This table holds calculated electron affinity, band gap and ionisation energy for 10 films with (11-20) faces. The calculations used PBE+D3(BJ) as implemented in VASP. The crystal structures were relaxed beforehand with PBEsol.

```
crystal           crystal structure    film  electron affinity (eV)  band gap (eV)  ionisation energy (eV)
Zn3BeSeS3(11-20)               P3m1   5.6 Å                     3.4           2.68                     6.1
Zn3Cd2S5(11-20)                 R3m   3.9 Å                     3.5           2.61                     6.1
CuCl(11-20)                wurtzite   5.6 Å                     3.3           2.12                     5.5
GaP(11-20)                 wurtzite   3.8 Å                     3.8           1.97                     5.8
ZnCd2Te3(11-20)                P3m1   9.0 Å                     3.6           1.60                     5.2
BaSrPI(11-20)                   R3m   9.2 Å                     2.0           1.28                     3.2
Al3AsP2(11-20)                 P3m1   7.8 Å                     4.3           1.25                     5.6
AlGa2As3(11-20)                P3m1  10.1 Å                     4.3           0.74                     5.0
Al2BiAs(11-20)                  R3m   8.5 Å                     4.0           0.65                     4.7
BeGeAs2(11-20)                  R3m   7.6 Å                     4.7           0.24                     4.9
```

Of all entries, Zn3BeSeS3(11-20) shows the largest band gap (2.68 eV) and BeGeAs2(11-20) the smallest band gap (0.24 eV). A higher ionisation energy mostly goes with a larger band gap in this table. Al3AsP2(11-20) has a higher ionisation energy than ZnCd2Te3(11-20) (5.6 eV against 5.2 eV). Its band gap is nevertheless smaller: 1.25 eV against 1.60 eV. AlGa2As3(11-20) compared with BaSrPI(11-20) is an exception too. Although the ionisation energy of AlGa2As3(11-20) is higher (5.0 eV against 3.2 eV), its band gap is smaller: 0.74 eV against 1.28 eV. The 4 crystals that contain arsenic have a mean band gap of 0.72 eV, the others one of 2.04 eV.